For 11 crystals that contain boron, the elastic constant C12, volume per atom and density were calculated with PET-OMat-S using UPET 0.3.1, and the results are given below. The mean atomic mass is not a calculated result but follows from the formula.

| crystal | C12 (GPa) | mean atomic mass (u) | volume per atom (Å³) | density (g/cm³) |
|---|---|---|---|---|
| Ga3InBSb5 (R3m) | 30.06 | 94.4 | 28.83 | 5.434 |
| Al5Ga3B2As10 (R3m) | 43.10 | 55.7 | 21.73 | 4.261 |
| AlBSbAs (R3m) | 40.03 | 58.6 | 21.15 | 4.602 |
| Sc3PbB (Pm-3m) | 28.23 | 70.6 | 20.55 | 5.703 |
| GaBP2 (R3m) | 47.04 | 35.6 | 16.06 | 3.684 |
| LiPt3B (P6/mmm) | 123.03 | 120.6 | 14.59 | 13.725 |
| Zr2BC (R-3m) | 123.50 | 51.3 | 13.83 | 6.160 |
| Ir5B4 (P6_3/mmc) | 275.14 | 111.6 | 11.31 | 16.384 |
| AlGa4BN6 (P3m1) | 248.41 | 33.4 | 10.63 | 5.215 |
| AlB3P2N2 (P3m1) | 115.20 | 18.7 | 10.08 | 3.076 |
| VBO3 (R-3c) | 153.19 | 21.9 | 9.40 | 3.877 |

The elastic constant C12 generally runs against the volume per atom: a larger volume per atom mostly comes with a lower elastic constant C12. Al5Ga3B2As10 has a larger volume per atom than Sc3PbB (21.73 Å³ against 20.55 Å³), yet its elastic constant C12 is higher: 43.10 GPa against 28.23 GPa. The highest elastic constant C12 in the table belongs to Ir5B4 (275.14 GPa), the lowest to Sc3PbB (28.23 GPa).